# Computed elastic constant C13 and transverse speed of sound for crystals of four elements

For 9 crystals of four elements, the elastic constant C13 and transverse speed of sound were calculated with PET-OMat-S, using UPET, and are collected in the table. Calculations of this kind leave open whether all of these crystals can be made, and some of them exist only on paper.

```
crystal              C13 (GPa)  transverse speed of sound (km/s)
Ti2Ta2VN5 (I4mm)        155.87                               3.7
Al2Ga2InP5 (I-4m2)       54.53                               3.5
LaYAl4Rh6 (P6/mmm)      100.89                               3.0
TiTaAl3Co3 (P-4m2)      124.19                               2.8
MnFe4Ni3Pt2 (P4mm)      157.04                               2.8
CoCuRhMo (I-4m2)        176.94                               2.7
Ta4Co4NiRu (P4/mmm)     176.94                               2.1
Mg4Te2SeS (P3m1)         27.81                               2.0
MgCd2HgS4 (P3m1)         36.54                               1.9
```

No consistent tendency links the transverse speed of sound to the elastic constant C13 among the listed crystals.